Computed density of states near the Fermi level, maximum zone-centre phonon frequency without LO shift and mean nearest-neighbour distance of crystals of three elements

Each row holds one of 15 crystals of three elements. The columns give the density of states near the Fermi level, maximum zone-centre phonon frequency without LO shift and mean nearest-neighbour distance, calculated with PBEsol in the unnamed plane-wave code.

| crystal | structure | DOS within 0.2 eV of the Fermi level (states/eV per atom) | max. phonon at Γ, no LO shift (cm⁻¹) | mean nearest-neighbour distance (Å) |
|---|---|---|---|---|
| ThCu2Si2 | I4/mmm | 0.302 | 416.7 | 2.532 |
| TiWO4 | Imm2 | 0.292 | 829.9 | 1.872 |
| NiCu2Pb | Heusler | 0.463 | 175.7 | 2.644 |
| TiRu2Mo | P4/mmm | 0.731 | 282.9 | 2.618 |
| ZrCdO3 | cubic perovskite | 0.235 | 618.3 | 2.214 |
| Ni2AgGe | Heusler | 0.583 | 227.0 | 2.547 |
| Zr3HfN4 | Pm-3m | 0.322 | 509.1 | 2.270 |
| Ta6AlNi | Pm-3 | 1.350 | 313.4 | 2.602 |
| ThPd2Si2 | I4/mmm | 0.453 | 422.1 | 2.569 |
| CaGe2Sn2 | P-3m1 | 0.278 | 163.4 | 2.840 |
| LiGa2Ge | Heusler | 0.589 | 245.6 | 2.826 |
| TaWGe4 | P4/mmm | 0.288 | 255.2 | 2.711 |
| Ir2CS | P6_3/mmc | 0.528 | 379.5 | 2.256 |
| Ti2AlW | P4_2/mmc | 1.444 | 323.8 | 2.543 |
| CdAgN | P-6m2 | 0.082 | 607.1 | 2.124 |

In most cases, the crystal with the higher maximum zone-centre phonon frequency without LO shift has the smaller mean nearest-neighbour distance. Some pairs break this pattern. Against the trend, the mean nearest-neighbour distance of TiRu2Mo is larger than that of Ni2AgGe, at 2.618 Å against 2.547 Å. This holds although the maximum zone-centre phonon frequency without LO shift of TiRu2Mo is higher, at 282.9 cm⁻¹ against 227.0 cm⁻¹. Split the table by whether the crystals contain germanium. The 4 that do have a mean maximum zone-centre phonon frequency without LO shift of 222.8 cm⁻¹. The others average 443.5 cm⁻¹. The maximum zone-centre phonon frequency without LO shift ranges from 163.4 cm⁻¹ for CaGe2Sn2 to 829.9 cm⁻¹ for TiWO4.